The following table gives calculated values of formation energy and minimum direct gap for 8 crystals of space group Pm. The calculations were carried out in Quantum ESPRESSO at the PBEsol level. The column giving the mean atomic mass is determined by the formula of each crystal rather than by the calculations.

```
crystal	formation energy (eV/atom)	mean atomic mass (u)	minimum direct gap (eV)
Al2Ga2SbP3	-0.37	51.0	0.54
Ga5In3N8	-0.37	50.3	0.75
Al4Ga2As3P3	-0.45	47.1	1.28
Al6AsP5	-0.55	32.6	1.33
Si5PbN8	-0.75	32.8	1.66
YAl4Ga3N8	-1.08	32.4	2.58
LiNbBi2O6	-1.83	61.4	2.73
MgSc2In2CdO8	-2.30	41.7	1.81
```

A general tendency emerges from the data, in that a smaller minimum direct gap is usually found in crystals with a higher formation energy. An exception to the trend appears when YAl4Ga3N8 is compared with MgSc2In2CdO8. The formation energy of YAl4Ga3N8, −1.08 eV/atom, is higher than that of MgSc2In2CdO8, −2.30 eV/atom, and still its minimum direct gap is larger, 2.58 eV against 1.81 eV. The calculated minimum direct gap reaches its largest value for LiNbBi2O6, namely 2.73 eV, and its smallest for Al2Ga2SbP3, namely 0.54 eV.